**Calculated band gap and effective electron mass of crystals that contain oxygen**

Listed below are 12 crystals that contain oxygen together with their band gap and effective electron mass, as calculated with PBEsol+D3 in SIESTA. The crystal structures had been relaxed beforehand with PBEsol. It is well known that PBEsol+D3 usually underestimates band gaps compared with measurement.

| crystal | structure | band gap (eV) | electron mass (mₑ) |
|---|---|---|---|
| CaBeO4 | P2_1/c | 2.16 | 1.38 |
| ZnSiO3 | Imm2 | 2.65 | 0.34 |
| BaCaO4 | P2_1/c | 2.70 | 0.80 |
| SiO2 | Ima2 | 6.81 | 3.76 |
| LaGaO3 | cubic perovskite | 3.31 | 0.56 |
| LuGa2InO6 | R3 | 2.42 | 0.25 |
| AlGa2InO6 | P-3m1 | 2.12 | 0.24 |
| Ge2CO6 | C222 | 3.30 | 0.48 |
| LaAlO3 | cubic perovskite | 3.42 | 0.51 |
| Sr2SnO4 | I4/mmm | 2.66 | 0.35 |
| SiGeSn2O8 | I-4 | 1.41 | 0.20 |
| MgZn5O6 | P31m | 1.28 | 0.20 |

- On the whole, the band gap is larger in crystals whose effective electron mass is larger, although not in every case.
- The tendency breaks down for CaBeO4 and Ge2CO6: CaBeO4 has the larger effective electron mass of the two (1.38 mₑ against 0.48 mₑ), yet its band gap (2.16 eV) is smaller than that of Ge2CO6 (3.30 eV).
- Another case is BaCaO4 compared with LaAlO3. Although BaCaO4 has a larger effective electron mass (0.80 mₑ versus 0.51 mₑ), its band gap (2.70 eV) is smaller than that of LaAlO3 (3.42 eV).
- Of the crystals in the table, SiO2 has the largest band gap, at 6.81 eV, and MgZn5O6 the smallest, at 1.28 eV.